This table gives calculated formation energy, density and volume per atom for 11 crystals of three elements. The calculations used MACE-MPA-0 and were run in MACE. No calculation is involved in the mean atomic mass, which is obtained from the formula of each crystal.

| crystal | mean atomic mass (u) | formation energy (eV/atom) | density (g/cm³) | volume per atom (Å³) |
|---|---|---|---|---|
| SiGe3Sn2 (P3m1) | 80.57 | 0.073 | 5.062 | 26.43 |
| ZnCuTe2 (P4/mmm) | 96.03 | −0.077 | 7.184 | 22.20 |
| In3As2P (C222_1) | 87.55 | −0.246 | 5.092 | 28.55 |
| Co2IrSi6 (P-3m1) | 53.18 | −0.477 | 6.378 | 13.84 |
| Ta3RuC2 (P6_3/mmc) | 111.32 | −0.499 | 14.247 | 12.97 |
| TiTa2Si6 (C222) | 64.25 | −0.507 | 7.442 | 14.34 |
| Ti4NiRh5 (P4/mmm) | 76.47 | −0.660 | 8.703 | 14.59 |
| ZrTi2Si2 (I4/mmm) | 48.63 | −0.677 | 4.876 | 16.56 |
| Zr6CN5 (C2/m) | 52.45 | −1.635 | 7.052 | 12.35 |
| Hf4CN3 (Pmmm) | 96.00 | −1.672 | 13.528 | 11.78 |
| Si3CO8 (P3m1) | 18.69 | −2.345 | 2.025 | 15.33 |

- Among these crystals, Ta3RuC2 shows the highest density (14.247 g/cm³), while Si3CO8 shows the lowest (2.025 g/cm³).
- Across the table, the density is usually higher where the mean atomic mass is higher.
- Compared with Zr6CN5, SiGe3Sn2 has a higher mean atomic mass (80.57 u versus 52.45 u) but a lower density (5.062 g/cm³ versus 7.052 g/cm³), contrary to the general pattern.
- Because density is mean atomic mass divided by volume per atom, heavier atoms can be outweighed by a larger volume. This is the case for SiGe3Sn2, whose atoms take up 26.43 Å³ each against 12.35 Å³ in Zr6CN5, making it the less dense crystal.
- For the 5 crystals that contain silicon, the mean density comes to 5.157 g/cm³, whereas the other crystals average 9.301 g/cm³.
- With almost equal mean atomic mass values of 96.03 u and 96.00 u, ZnCuTe2 and Hf4CN3 nevertheless show distinctly different density values, 7.184 g/cm³ and 13.528 g/cm³.